Values of density of states near the Fermi level and degree of spin polarisation near the Fermi level for 18 crystals of four elements are given below. They were computed with Quantum ESPRESSO 7.5 using PBEsol. Mean atomic mass is derived from the formula, not from the calculations.

```
crystal,DOS within 0.2 eV of the Fermi level (states/eV per atom),mean atomic mass (u),degree of spin polarisation (%)
Ta4Fe2IrOs (R-3m),0.84,152,28.18
SrMnPbBi (I4/mmm),0.86,140,22.94
MnFeNi3Pt3 (Pmm2),0.68,109,23.39
MnFe2Ni2Pt3 (Cmmm),0.90,109,35.90
CoIr3Si2Ge2 (P4mm),0.80,105,27.51
La2AlFeSe6 (Fm-3m),0.63,83,68.21
FeNiSbBr (P3m1),1.27,79,62.02
MnFe3CoPd3 (P-4m2),1.01,75,62.80
CaFePb2O4 (Pmmm),0.26,72,52.32
La3Mn3Al2C2 (P-4m2),0.81,66,16.42
CoRuSiGe (P2_1),0.48,65,21.59
Sc2CoSiAs4 (P-6m2),0.92,60,30.49
Cd2FeAgO4 (P2/m),0.27,57,3.84
KTiPBr (R3m),0.50,49,90.16
La2ScFeO6 (P4/mmm),0.38,47,76.47
ZrNbVN3 (Imm2),0.54,46,19.75
SrCoNO2 (P4/mmm),0.72,39,37.16
V2InCuO6 (P4/mmm),0.40,38,1.54
```

Among the crystals listed, degree of spin polarisation near the Fermi level is highest for KTiPBr and lowest for V2InCuO6, with 90.16 % and 1.54 % respectively. In this table, degree of spin polarisation near the Fermi level does not follow density of states near the Fermi level in any clear way.